**Table of density and mean nearest-neighbour distance: crystals of space group P3m1**

Below are density and mean nearest-neighbour distance of 13 crystals of space group P3m1, all computed with HSE06+D3 in VASP 6.6.1.

```
crystal	density (g/cm³)	mean nearest-neighbour distance (Å)
AlSiPS	2.28	2.2791
AlGePS	3.04	2.3173
AlSnPS	3.50	2.4197
Al2TeSe	3.81	2.5423
Zr2Sn2SeS7	4.22	2.5702
ZrWMoO8	4.52	1.7816
Si4Se7S	4.55	2.3971
Sn4TeS7	4.60	2.5890
SnSeS	5.07	2.6135
Ga2TeSe	5.14	2.5063
Hf2Sn2SeS7	5.29	2.5577
In2TeSe	5.44	2.7391
Hf2TiSe5S	6.38	2.5939
```

By and large, the crystals with the higher density are also those with the larger mean nearest-neighbour distance. Against this tendency, the density of ZrWMoO8 exceeds that of AlSnPS (4.52 g/cm³ against 3.50 g/cm³), while its mean nearest-neighbour distance is smaller: 1.7816 Å against 2.4197 Å. A further exception is Si4Se7S against Al2TeSe: its density is higher (4.55 g/cm³ against 3.81 g/cm³), but its mean nearest-neighbour distance is smaller (2.3971 Å against 2.5423 Å). Of all entries, Hf2TiSe5S has the highest density (6.38 g/cm³) and AlSiPS the lowest (2.28 g/cm³). Density rises at each step down the group: Al2TeSe 3.81 g/cm³, Ga2TeSe 5.14 g/cm³, In2TeSe 5.44 g/cm³. Averaged over the 3 crystals that contain phosphorus, the density is 2.94 g/cm³. Over the remaining crystals it is 4.90 g/cm³.